For 14 crystals that contain silver, the band gaps were calculated in FLEUR MaX-R8.1 with PBEsol. The results are tabulated here. Geometries come from an earlier relaxation with HSE06. Mean atomic mass is taken from the formula, not from the calculations.

| crystal | mean atomic mass (u) | band gap (eV) |
|---|---|---|
| InAgSe2 (I-42d) | 95.16 | 0.00 |
| AgSbSeS (R3m) | 85.17 | 0.00 |
| LiAl3Ag2Te6 (P31m) | 89.10 | 0.17 |
| NaGa2AgTe4 (I-4) | 97.59 | 0.71 |
| AlAgSe2 (R-3m) | 73.20 | 0.83 |
| InAgGeSe4 (I-4) | 87.31 | 0.91 |
| YScAg2S4 (Cmm2) | 59.73 | 0.95 |
| AlGa2Ag3S6 (P31m) | 56.87 | 0.99 |
| Al2CuAgTe4 (I-4) | 91.97 | 1.02 |
| BaAgSeF (P4/nmm) | 85.79 | 1.14 |
| YAgS2 (P-42_1m) | 65.22 | 1.19 |
| AlAgO2 (R-3m) | 41.71 | 1.46 |
| AlAgO2 (P6_3/mmc) | 41.71 | 1.51 |
| AgBS2 (I-42d) | 45.70 | 1.90 |

Similar mean atomic mass, different band gap: AgSbSeS with 85.17 u and 0.00 eV, BaAgSeF with 85.79 u and 1.14 eV. A higher mean atomic mass mostly goes with a smaller band gap in this table. Compare Al2CuAgTe4 and AgSbSeS: mean atomic mass 91.97 u against 85.17 u, band gap 1.02 eV against 0.00 eV. Despite the higher mean atomic mass, Al2CuAgTe4 has the larger band gap. Averaged over the 5 crystals that contain selenium, the band gap is 0.58 eV. Averaged over the others, it is 1.10 eV.